Crystals of space group P-6m2 that contain oxygen and their calculated lattice parameter a and elastic constant C11

The table lists the lattice parameter a and elastic constant C11 of 11 crystals of space group P-6m2 that contain oxygen, calculated with SevenNet-l3i5 in SevenNet.

\begin{tabular}{lrr}
\hline
crystal & a (Å) & C11 (GPa) \\
\hline
Y2AlGaO6 & 3.52 & 232 \\
Na2LiBiO4 & 3.85 & 61 \\
Na2VZnO4 & 3.53 & 110 \\
Sc2AlBiO6 & 3.60 & 169 \\
Na2NbZnO4 & 3.57 & 135 \\
Na2TaZnO4 & 3.54 & 139 \\
LuY2ScO6 & 3.63 & 243 \\
Al2TlCuO4 & 2.95 & 259 \\
In2CdGeO6 & 3.53 & 189 \\
Al2CuAuO4 & 2.91 & 276 \\
Sc2AlInO6 & 3.42 & 260 \\
\hline
\end{tabular}

Crystals with a larger lattice parameter a tend to have a lower elastic constant C11. LuY2ScO6 and Na2VZnO4 run counter to this trend. The lattice parameter a is 3.63 Å for LuY2ScO6 and 3.53 Å for Na2VZnO4, whereas the elastic constant C11 is 243 GPa and 110 GPa, so that the elastic constant C11 of LuY2ScO6 is higher despite its larger lattice parameter a.

For Na2VZnO4 110 GPa, Na2NbZnO4 135 GPa, Na2TaZnO4 139 GPa, which differ only in one element taken down a group, the elastic constant C11 grows steadily. The elastic constant C11 of Al2CuAuO4, 276 GPa, is the highest elastic constant C11 in the set. At the other end lies Na2LiBiO4, with 61 GPa.